For 7 crystals of space group P6_3/mcm that contain tin, we calculated the mean nearest-neighbour distance, density and formation energy with PBEsol in VASP, and the results are collected in the table below.

```
crystal   mean nearest-neighbour distance (Å)  density (g/cm³)  formation energy (eV/atom)
Hf5CuSn3                               2.7829             12.2                      −0.453
Zr5CuSn3                               2.8137              7.9                      −0.616
Hf5GaSn3                               2.8156             12.1                      −0.563
Zr5AgSn3                               2.9009              8.0                      −0.578
La5Sn3Cl                               3.1723              6.8                      −1.089
La5Sn3                                 3.2670              6.7                      −0.704
La5Sn3I                                3.2823              7.0                      −0.941
```

Among the crystals listed, the largest mean nearest-neighbour distance is found for La5Sn3I, at 3.2823 Å, while Hf5CuSn3 has the smallest, at 2.7829 Å. A higher density mostly goes together with a smaller mean nearest-neighbour distance. For Hf5GaSn3 and Zr5CuSn3, the trend does not hold: the density is 12.1 g/cm³ for Hf5GaSn3 and 7.9 g/cm³ for Zr5CuSn3, whereas the mean nearest-neighbour distance is 2.8156 Å and 2.8137 Å, respectively, so the mean nearest-neighbour distance of Hf5GaSn3 is larger.